Table: mean nearest-neighbour distance, formation energy and density for crystals that contain titanium

Here I collect 8 crystals that contain titanium together with their mean nearest-neighbour distance, formation energy and density. All values come from my own revPBE calculations in GPAW.

| crystal | structure | mean nearest-neighbour distance (Å) | formation energy (eV/atom) | density (g/cm³) |
|---|---|---|---|---|
| TiO2 | P6_222 | 1.83 | -2.90 | 2.2 |
| Ti2GeO6 | C222 | 1.80 | -2.42 | 2.5 |
| PbTiO3 | P4mm | 2.00 | -2.16 | 6.8 |
| Ti8C5 | R-3m | 2.13 | -0.78 | 4.5 |
| NaTiAs | P4/nmm | 2.79 | -0.58 | 3.7 |
| Ti2Ga | P6_3/mmc | 2.67 | -0.38 | 5.5 |
| Ti4Cu3Ir | P4/mmm | 2.69 | -0.27 | 8.0 |
| TiCu2Ag | F-43m | 2.69 | 0.07 | 7.8 |

Of the crystals in the table, TiCu2Ag has the highest formation energy (0.07 eV/atom) and TiO2 the lowest (-2.90 eV/atom). If I compare two crystals from the table, the one with the larger mean nearest-neighbour distance more often than not has the higher formation energy. Compare NaTiAs and Ti4Cu3Ir. The mean nearest-neighbour distance is 2.79 Å for NaTiAs and 2.69 Å for Ti4Cu3Ir, the formation energy -0.58 eV/atom and -0.27 eV/atom. Here the crystal with the larger mean nearest-neighbour distance has the lower formation energy, contrary to the trend. The 3 crystals that contain oxygen have a mean formation energy of -2.49 eV/atom, the others one of -0.39 eV/atom.